## Calculated Poisson's ratio, Debye temperature, band gap and elastic constant C12 of crystals of space group P-43m

The table below lists the Poisson's ratio, Debye temperature, band gap and elastic constant C12 of 6 crystals of space group P-43m, as calculated with PBE+D3(BJ) in CP2K 2026.2.

| crystal | Poisson's ratio | elastic Debye temperature (K) | band gap (eV) | C12 (GPa) |
|---|---|---|---|---|
| B4PN3 | 0.134 | 1526.7 | 1.79 | 132.11 |
| GeSn4C3 | 0.229 | 377.6 | 0.00 | 61.12 |
| Ga4As3P | 0.233 | 356.1 | 0.64 | 49.82 |
| GePb4C3 | 0.255 | 236.5 | 0.00 | 43.61 |
| Al4Sb3As | 0.263 | 306.6 | 0.79 | 42.34 |
| In4SbP3 | 0.298 | 252.2 | 0.00 | 45.20 |

Among the crystals in the table, In4SbP3 has the highest Poisson's ratio, at 0.298, while B4PN3 has the lowest, at 0.134. As a rule, those crystals whose Poisson's ratio is higher have a Debye temperature that is lower. Not every crystal fits. Al4Sb3As has a higher Poisson's ratio than GePb4C3 (0.263 against 0.255), but a higher Debye temperature (306.6 K against 236.5 K).